**Table of formation energy, lattice parameter a and density of states near the Fermi level for crystals of space group P-4m2 that contain carbon**

Each row gives formation energy, lattice parameter a and density of states near the Fermi level for one of 6 crystals of space group P-4m2 that contain carbon. The numbers were calculated with PBE+D3(BJ), using CP2K 2026.2.

```
crystal	formation energy (eV/atom)	a (Å)	DOS within 0.2 eV of the Fermi level (states/eV per atom)
Si4GeC3	0.07	3.193	0.174
Si2GeC	0.31	3.420	0.203
GeSn2C	0.70	3.952	0.133
GeSn4C3	0.84	3.761	0.127
GePb2C	1.06	4.078	0.286
GePb4C3	1.31	3.891	0.186
```

GePb2C has the largest lattice parameter a here (4.078 Å). Si4GeC3 has the smallest (3.193 Å). In this table, formation energy and lattice parameter a tend to rise together. GeSn4C3 breaks the pattern when set beside GeSn2C. Its formation energy is higher (0.84 eV/atom against 0.70 eV/atom). Its lattice parameter a, however, is smaller (3.761 Å against 3.952 Å).